The table below lists density, formation energy and volume per atom for 14 crystals that contain yttrium, all calculated with MACE-MPA-0 in MACE.

\begin{tabular}{lrrrr}
\hline
crystal & structure & density (g/cm³) & formation energy (eV/atom) & volume per atom (Å³) \\
\hline
YZnPt & I4mm & 9.8 & -0.785 & 19.8 \\
YAl2InO6 & R3 & 5.2 & -2.800 & 11.3 \\
Y2Si2O7 & P2\_1/m & 3.9 & -3.383 & 13.3 \\
YTiGe & P4/nmm & 5.5 & -0.718 & 20.9 \\
Y2O3 & C2/m & 5.3 & -3.664 & 14.1 \\
K2Y2SO3 & Pm & 3.6 & -2.563 & 19.3 \\
YAl2InN4 & I-4m2 & 5.6 & -0.800 & 11.5 \\
Y2CdSe4 & spinel & 4.8 & -1.541 & 29.9 \\
YSc2BiO6 & P-3m1 & 5.6 & -3.075 & 14.4 \\
Lu2Y3AlO9 & P31m & 6.6 & -3.578 & 13.1 \\
YCN & C2/m & 4.4 & -0.552 & 14.5 \\
LiY2Si2 & P4/mbm & 3.8 & -0.689 & 21.3 \\
YScO3 & P3m1 & 4.8 & -3.590 & 12.7 \\
La3YN4 & Pm-3m & 6.5 & -1.417 & 17.8 \\
\hline
\end{tabular}

Of all entries, YZnPt has the highest density, at 9.8 g/cm³, and K2Y2SO3 the lowest, at 3.6 g/cm³. For these crystals, the volume per atom does not follow the density in any consistent way. Recall that the density follows from two numbers, the mean atomic mass in u and the volume per atom in Å³. Their ratio times 1.6605 gives the density in g/cm³.